The table below lists the electron affinity, band gap and ionisation energy of 11 films with (11-20) faces, which I calculated with PW91 in Quantum ESPRESSO 7.5. The geometries come from an earlier relaxation with PBEsol.

| crystal | crystal structure | film | electron affinity (eV) | band gap (eV) | ionisation energy (eV) |
|---|---|---|---|---|---|
| BiP(11-20) | R3m | 6.1 Å | 4.3 | 0.293 | 4.589 |
| InN(11-20) | wurtzite | 5.3 Å | 4.8 | 0.439 | 5.276 |
| CaZn2SbAs(11-20) | P3m1 | 8.5 Å | 3.4 | 0.759 | 4.110 |
| Pb2SeS(11-20) | R-3m | 8.5 Å | 3.5 | 1.191 | 4.667 |
| Al3Ga5In2N10(11-20) | – | 8 Å, In at the surface | 4.1 | 1.459 | 5.512 |
| Y2Al3Ga5N10(11-20) | – | 8 Å, Y at the surface | 2.0 | 1.737 | 3.736 |
| Sc2Al3Ga5N10(11-20) | – | 8 Å, Sc at the surface | 2.4 | 2.102 | 4.473 |
| GaAlN2(11-20) | – | 8 Å, Al at the surface | 3.6 | 2.178 | 5.745 |
| MgZn2S3(11-20) | P3m1 | 7.7 Å | 3.4 | 2.737 | 6.176 |
| LaAlO3(11-20) | R-3c | 10.7 Å | 2.5 | 3.835 | 6.291 |
| BeO(11-20) | wurtzite | 8.1 Å | 1.4 | 5.995 | 7.410 |

Of all entries, BeO(11-20) shows the largest band gap (5.995 eV), while BiP(11-20) shows the smallest band gap (0.293 eV). I see a tendency for the electron affinity to run against the band gap: where the band gap is larger, the electron affinity is mostly smaller. An example against the trend: MgZn2S3(11-20) has a larger band gap than Y2Al3Ga5N10(11-20), 2.737 eV compared with 1.737 eV, and still a larger electron affinity, 3.4 eV compared with 2.0 eV. The same happens with GaAlN2(11-20) and CaZn2SbAs(11-20). Although GaAlN2(11-20) has the larger band gap (2.178 eV versus 0.759 eV), its electron affinity is larger: 3.6 eV against 3.4 eV for CaZn2SbAs(11-20).